### Values of density of states near the Fermi level, distance to the site's neighbours and change in volume per atom across point defects in crystals that contain tungsten

Calculations with PBE in Quantum ESPRESSO 7.5 give the density of states near the Fermi level, distance to the site's neighbours and change in volume per atom of 12 point defects in crystals that contain tungsten, collected in the table.

```
crystal      crystal structure                                                              defect  DOS within 0.4 eV of the Fermi level (states/eV per atom)  mean distance to neighbours (Å)  change in volume (%)
Nb2WMo                    P2/m                                                              25% Sc                                                      0.955                           2.8356                   1.7
WMoN2                     Pmm2                                                               25% S                                                      0.547                           2.3588                  10.6
WN                     WC type                                          Mo-doped, cell of 36 atoms                                                      0.534                           2.2382                   0.0
WMo7N8                    P2/m                                                             12.5% O                                                      0.503                           2.2585                   0.8
TaW2MoP4                  Pmm2                                                              25% Nb                                                      0.424                           2.5121                   1.1
TaW2N3                   P-6m2                                           S-doped, cell of 24 atoms                                                      0.408                           2.3625                   3.7
TaWN2                     Pmm2                     12.5% Hf, +1% biaxial strain in the (010) plane                                                      0.349                           2.2618                   0.5
Al5CuWMo                P4/mmm                                          Pt-doped, cell of 32 atoms                                                      0.288                           2.7428                   1.1
TaW2CN2                     Cm                                                               25% P                                                      0.282                           2.3484                   7.7
W3Mo2Si6Ge4               I4mm                                                              25% As                                                      0.263                           2.7615                   0.7
WSi2                    I4/mmm  V-doped, −2.4% biaxial strain in the (001) plane, cell of 27 atoms                                                      0.183                           2.5693                  -0.2
HfWN2                    P-6m2                                                              25% Nb                                                      0.174                           2.1978                   0.6
```

The change in volume per atom varies without a discernible dependence on the distance to the site's neighbours. With similar distances to the site's neighbours of 2.3588 Å and 2.3625 Å, WMoN2 with 25% S and S-doped TaW2N3 still differ markedly in change in volume per atom: 10.6 % against 3.7 %.